The table below lists volume per atom and density for 7 crystals of space group Amm2 that contain molybdenum, calculated with SevenNet-l3i5 in SevenNet 0.13.0. The mean atomic mass column comes from the formulas, not from the calculations.

```
crystal     mean atomic mass (u)  volume per atom (Å³)  density (g/cm³)
Li4Fe3MoP4                    35                  14.2              4.1
MoSnO5                        42                  14.5              4.8
TiMoSi4                       43                  14.2              5.0
TiAl2Mo                       49                  15.7              5.2
WMoSi3Ge                      73                  14.1              8.6
TaWMoP3                       92                  15.1             10.1
Ta2WMo3                      139                  16.7             13.8
```

Of all entries, Ta2WMo3 shows the highest density (13.8 g/cm³) and Li4Fe3MoP4 the lowest (4.1 g/cm³). In this set, ranking by mean atomic mass gives the same sequence as ranking by density, with no exceptions. Averaged over the 3 crystals that contain tungsten, the density is 10.8 g/cm³. For the rest it is 4.8 g/cm³. These results say nothing about whether every one of these crystals can actually be made, and some are known only from calculations.